Calculated c-axis product of resistivity and mean free path and volume per atom of crystals that contain carbon

Calculations with PBE, run in Quantum ESPRESSO, provide the c-axis product of resistivity and mean free path and volume per atom of the 8 crystals that contain carbon listed below.

```
crystal	structure	c-axis product of resistivity and mean free path (×10⁻¹⁶ Ω m²)	volume per atom (Å³)
VWAsC	R3m	10.80	12.901
MoSiC2	P-4m2	9.29	11.841
NbC	WC type	8.42	11.620
HfWCN	P3m1	116.12	11.336
NbWCN	P3m1	22.05	10.784
NbRuCN	P3m1	18.41	10.779
TiNbCN	P4/mmm	6.75	10.488
VWCN	R3m	28.78	9.899
```

Within this set, the volume per atom does not follow the c-axis product of resistivity and mean free path in any recognizable way. Among the crystals in the table, HfWCN has the largest c-axis product of resistivity and mean free path, at 116.12 ×10⁻¹⁶ Ω m², while TiNbCN has the smallest, at 6.75 ×10⁻¹⁶ Ω m². The 4 crystals that contain tungsten have a mean c-axis product of resistivity and mean free path of 44.44 ×10⁻¹⁶ Ω m², compared with 10.72 ×10⁻¹⁶ Ω m² for the others. Such calculations leave open whether every crystal listed can be made. Some exist only on paper.